Results for films with (100) faces: mean nearest-neighbour distance, work function and surface energy

For 6 films with (100) faces, mean nearest-neighbour distance, work function and surface energy were calculated with r2SCAN+D4 in the unnamed code and are tabulated below.

| crystal | crystal structure | film | mean nearest-neighbour distance (Å) | work function (eV) | surface energy (J/m²) |
|---|---|---|---|---|---|
| MgZn4O5(100) | C2/m | 8.7 Å | 1.974 | 4.901 | 2.48 |
| Th2Ga(100) | I4/mcm | 11.2 Å | 3.054 | 2.802 | 1.69 |
| Ba2Sr2P2O(100) | I4/mmm | 7.2 Å | 2.760 | 2.521 | 0.97 |
| LaInO(100) | P4/nmm | 10.1 Å | 2.514 | 2.229 | 0.71 |
| Ga2AgAsSe2(100) | I-4m2 | 10.0 Å | 2.440 | 4.498 | 0.62 |
| Sr2As(100) | I4/mmm | 4.8 Å | 3.118 | 2.132 | 0.34 |

Broadly, a crystal with a larger work function has a smaller mean nearest-neighbour distance. Compared with LaInO(100), Th2Ga(100) has a larger work function (2.802 eV, 2.229 eV) and still a larger mean nearest-neighbour distance (3.054 Å, 2.514 Å).